**Band gap, lattice parameter b, volume per atom and effective electron mass of crystals of space group Pmm2 that contain oxygen**

The band gap, lattice parameter b, volume per atom and effective electron mass given here for 6 crystals of space group Pmm2 that contain oxygen came from PBEsol calculations run in the unnamed plane-wave code.

| crystal | band gap (eV) | b (Å) | volume per atom (Å³) | electron mass (mₑ) |
|---|---|---|---|---|
| ZrSnPb2O6 | 2.7 | 5.7947 | 14.1 | 0.3 |
| Sr2ZrSnO6 | 3.7 | 5.7749 | 13.7 | 0.4 |
| Ca2ZrSnO6 | 3.2 | 5.6817 | 13.6 | 0.4 |
| Zr4TiSn3O16 | 1.9 | 6.7892 | 12.2 | 0.6 |
| BaCaTi2O6 | 2.2 | 5.5532 | 12.1 | 0.7 |
| BaTi2PbO6 | 1.9 | 5.6208 | 12.5 | 0.7 |

Of all entries, ZrSnPb2O6 had the largest volume per atom, at 14.1 Å³, and BaCaTi2O6 the smallest, at 12.1 Å³. A larger volume per atom tended to go with a smaller effective electron mass in this table. An example that did not follow was BaTi2PbO6 against Zr4TiSn3O16. The volume per atom was 12.5 Å³ for BaTi2PbO6 and 12.2 Å³ for Zr4TiSn3O16, yet the effective electron mass of BaTi2PbO6 (0.7 mₑ) was larger than that of Zr4TiSn3O16 (0.6 mₑ). The 3 crystals that contain titanium had a mean volume per atom of 12.3 Å³, the others one of 13.8 Å³.

Since the band gaps were calculated with PBEsol, they are usually smaller than measured ones.